**Computed mean nearest-neighbour distance, density, bulk modulus and shear modulus, crystals of space group Pm that contain arsenic**

The table lists the mean nearest-neighbour distance, density, bulk modulus and shear modulus of 9 crystals of space group Pm that contain arsenic, calculated with PET-OMAD-S in UPET 0.3.1.

| crystal | mean nearest-neighbour distance (Å) | density (g/cm³) | bulk modulus (GPa) | shear modulus (GPa) |
|---|---|---|---|---|
| Al6AsP5 | 2.37 | 2.6 | 79.9 | 41.2 |
| Al5InAs3P3 | 2.41 | 3.5 | 71.8 | 35.9 |
| Ga3InAs2P2 | 2.41 | 4.9 | 68.1 | 36.2 |
| Ga5InAs4P2 | 2.42 | 5.0 | 65.9 | 36.0 |
| Al10Sb5As2P3 | 2.47 | 3.7 | 61.6 | 32.2 |
| Al3InSb2As2 | 2.53 | 4.5 | 55.4 | 27.1 |
| Al2GaInSb2As2 | 2.54 | 4.8 | 54.4 | 27.0 |
| AlSb3As3P | 2.62 | 5.8 | 48.7 | 25.1 |
| Ag6AsPTe8 | 2.62 | 6.2 | 41.3 | 10.3 |

As a tendency, the bulk modulus is lower where the density is higher. Ga3InAs2P2 and Al10Sb5As2P3 go against it. Although the density of Ga3InAs2P2 (4.9 g/cm³) is higher than that of Al10Sb5As2P3 (3.7 g/cm³), its bulk modulus (68.1 GPa) is higher than the 61.6 GPa of Al10Sb5As2P3.

Likewise, Ga5InAs4P2 has a higher density than Al3InSb2As2, 5.0 g/cm³ compared with 4.5 g/cm³, and still its bulk modulus is higher, 65.9 GPa compared with 55.4 GPa. Those that contain aluminium, 6 in all, average 4.2 g/cm³ in density. The remaining crystals average 5.4 g/cm³.

Such calculations leave open whether every crystal here can be made. Some exist only on paper.